I calculated the density and volume per atom for 18 crystals of space group Im-3m with PBE, using VASP, and put the results in the table below. The mean atomic mass column comes straight from the formula, not from the calculations.

| crystal | density (g/cm³) | mean atomic mass (u) | volume per atom (Å³) |
|---|---|---|---|
| Sn4P | 5.76 | 101.2 | 29.1 |
| Pb3O | 9.78 | 159.4 | 27.1 |
| WSe4 | 7.09 | 99.9 | 23.4 |
| Ta4Ga | 12.69 | 158.7 | 20.8 |
| Zn3Se | 5.71 | 68.8 | 20.0 |
| Zr4H | 6.13 | 73.2 | 19.8 |
| BeSe3 | 5.31 | 61.5 | 19.2 |
| W4Ge | 14.24 | 161.6 | 18.9 |
| Al3Ru | 4.28 | 45.5 | 17.7 |
| Ag7B | 9.41 | 95.7 | 16.9 |
| RuSi4 | 4.21 | 42.7 | 16.8 |
| Li5Ti3 | 2.23 | 22.3 | 16.6 |
| Si4F | 2.64 | 26.3 | 16.6 |
| Zn4F3 | 5.17 | 45.5 | 14.6 |
| Al4NiPd3 | 7.19 | 60.7 | 14.0 |
| Al4CoNi3 | 5.92 | 42.9 | 12.0 |
| MnH4 | 3.03 | 11.8 | 6.5 |
| CuH3 | 4.60 | 16.6 | 6.0 |

As a rule, a higher density goes along with a higher mean atomic mass in this table, though it doesn't hold for every pair. It doesn't hold for Al4NiPd3 and Sn4P. With 7.19 g/cm³ against 5.76 g/cm³, Al4NiPd3 has the higher density of the two, yet its mean atomic mass (60.7 u) is lower than that of Sn4P (101.2 u). More room per atom is what makes Sn4P less dense than Al4NiPd3: 29.1 Å³ versus 14.0 Å³. That outweighs the heavier atoms of Sn4P, since density is just mean atomic mass over volume per atom. Al4CoNi3 also goes against the trend when compared with BeSe3. Its density is higher at 5.92 g/cm³ against 5.31 g/cm³, while its mean atomic mass is lower at 42.9 u against 61.5 u. The explanation for BeSe3 being less dense than Al4CoNi3, despite its heavier atoms, is space. Each atom in BeSe3 takes up 19.2 Å³, compared with 12.0 Å³ in Al4CoNi3, and density is mean atomic mass over volume per atom. Of all the crystals listed, W4Ge has the highest density and Li5Ti3 the lowest density: 14.24 g/cm³ and 2.23 g/cm³, respectively.